**Table of distance to the site's neighbours and density of states near the Fermi level for point defects in crystals that contain magnesium**

The table below lists distance to the site's neighbours and density of states near the Fermi level for 8 point defects in crystals that contain magnesium, all calculated with PBEsol in VASP 6.6.1.

```
crystal,crystal structure,defect,mean distance to neighbours (Å),DOS within 0.4 eV of the Fermi level (states/eV per atom)
MgSc2Ga2,P4/mbm,"Pb-doped, cell of 30 atoms",2.9668,0.65
MgTl,CsCl type,25% Sn,3.1326,0.42
MgNi3C,Pm-3m,"P-doped, cell of 40 atoms",2.1086,0.58
MgNiH2,P4/mmm,"12.5% Zn, +1% biaxial strain in the (001) plane",1.8666,0.18
MgAg,R-3m,12.5% Zn,2.9091,0.30
Mg2In,P-62m,8.33% Au,3.0963,0.39
K2Mg5Sn3,I4/mmm,20% Au,3.1515,0.40
Mg2Au3,P-3m1,25% Pb,3.1366,0.33
```

Of the crystals listed, K2Mg5Sn3 with 20% Au has the largest distance to the site's neighbours, 3.1515 Å, and MgNiH2 with 12.5% Zn the smallest, 1.8666 Å. In this set, the distance to the site's neighbours does not follow the density of states near the Fermi level in any recognizable way.